Comparing crystals of space group Pm that contain nitrogen by mean nearest-neighbour distance, Young's modulus, longitudinal speed of sound and Debye temperature

The table below lists the mean nearest-neighbour distance, Young's modulus, longitudinal speed of sound and Debye temperature of 18 crystals of space group Pm that contain nitrogen, all calculated with PET-OMat-S in UPET.

```
crystal     mean nearest-neighbour distance (Å)  Young's modulus (GPa)  longitudinal speed of sound (km/s)  elastic Debye temperature (K)
V3Bi3N8                                    1.95                   57.0                               3.587                            240
HfSn2N4                                    2.05                  102.6                               4.606                            315
AlGaSbN                                    2.14                   81.6                               4.815                            307
AlGa5As5N                                  2.31                  104.1                               4.984                            345
HfTaN                                      2.19                  286.4                               5.076                            380
AlGaAsN                                    2.08                  109.4                               5.401                            399
ScIn3N4                                    2.15                  137.5                               5.725                            397
SiGeSn4N8                                  1.91                  107.3                               5.802                            367
HfW2MoN4                                   2.20                  452.2                               6.476                            544
ZrHf3Ti2N6                                 2.20                  352.0                               6.580                            553
TaNb3P3N                                   2.42                  295.1                               6.784                            518
AlGaPN                                     2.06                  143.1                               6.874                            514
ZnAl2SnN4                                  1.94                  222.7                               7.407                            604
Y3Sc4GaN8                                  2.23                  232.2                               7.428                            600
Y2Sc5InN8                                  2.28                  296.3                               8.048                            684
Ti3CrCN3                                   2.07                  415.8                               9.388                            865
AlGaB2N4                                   1.65                  323.0                               9.781                            889
B4PN3                                      1.62                  557.0                              13.417                           1440
```

Of all crystals in the table, B4PN3 has the highest Debye temperature (1440 K) and V3Bi3N8 the lowest Debye temperature (240 K). There is a rough trend that the Debye temperature is higher where the longitudinal speed of sound is higher. SiGeSn4N8 and AlGaAsN go the other way. Although the longitudinal speed of sound of SiGeSn4N8 (5.802 km/s) is higher than that of AlGaAsN (5.401 km/s), the Debye temperature of SiGeSn4N8 (367 K) is lower than that of AlGaAsN (399 K). Replacing one element by the next one down its group lowers the Debye temperature each time (AlGaPN 514 K, AlGaAsN 399 K, AlGaSbN 307 K).